This table gives calculated values of effective electron mass, mean nearest-neighbour distance and effective hole mass for 8 crystals that contain copper. The calculations were done with revTPSS in VASP.

```
crystal	electron mass (mₑ)	mean nearest-neighbour distance (Å)	hole mass (mₑ)
VCu3S4 (P-43m)	1.795	2.25	0.7
TaCu3S4 (P-43m)	1.279	2.33	0.8
NbCu3S4 (P-43m)	1.262	2.34	0.8
Cu3P (ReO3 type)	0.274	2.17	0.7
CuCl (zinc blende)	0.224	2.32	0.8
CuI (zinc blende)	0.163	2.59	0.4
CuBr (zinc blende)	0.149	2.46	0.5
Ga2CuPS2 (I-4m2)	0.138	2.32	0.3
```

Broadly speaking, where the effective hole mass is larger, the effective electron mass is larger as well. Compare CuCl with VCu3S4. Although CuCl has the larger effective hole mass of the two (0.8 mₑ and 0.7 mₑ), its effective electron mass of 0.224 mₑ is smaller than the 1.795 mₑ of VCu3S4.